# Calculated degree of spin polarisation near the Fermi level, density of states near the Fermi level, formation energy and net spin moment per atom of crystals of space group P4mm

For 8 crystals of space group P4mm, the following table gives the degree of spin polarisation near the Fermi level, density of states near the Fermi level, formation energy and net spin moment per atom as calculated with PBEsol in VASP 6.6.1.

| crystal | degree of spin polarisation (%) | DOS within 0.2 eV of the Fermi level (states/eV per atom) | formation energy (eV/atom) | net moment per atom (μB) |
|---|---|---|---|---|
| Mg2ZnCuO4 | 38.8 | 0.209 | -1.87 | 0.095 |
| VBiO3 | 83.2 | 0.450 | -1.77 | 0.369 |
| ZrFeBC | 56.6 | 0.453 | -0.42 | 0.232 |
| Mn2Fe2Ni3Pd | 42.4 | 0.792 | 0.03 | 1.855 |
| NdYAu2Bi4 | 45.7 | 0.924 | -0.60 | 0.417 |
| FeCo3Ni3Ge | 38.2 | 0.937 | -0.13 | 0.931 |
| MnFe6CoPt2 | 12.3 | 0.958 | -0.04 | 1.772 |
| FeCu2MoSb2 | 47.7 | 1.087 | 0.35 | 0.405 |

The density of states near the Fermi level is highest for FeCu2MoSb2, at 1.087 states/eV per atom, and lowest for Mg2ZnCuO4, at 0.209 states/eV per atom. The table shows a general tendency for the density of states near the Fermi level to increase along with the formation energy, although not in every case. An exception is Mn2Fe2Ni3Pd: its formation energy of 0.03 eV/atom is higher than that of FeCo3Ni3Ge (-0.13 eV/atom), while its density of states near the Fermi level of 0.792 states/eV per atom is lower than that of FeCo3Ni3Ge (0.937 states/eV per atom).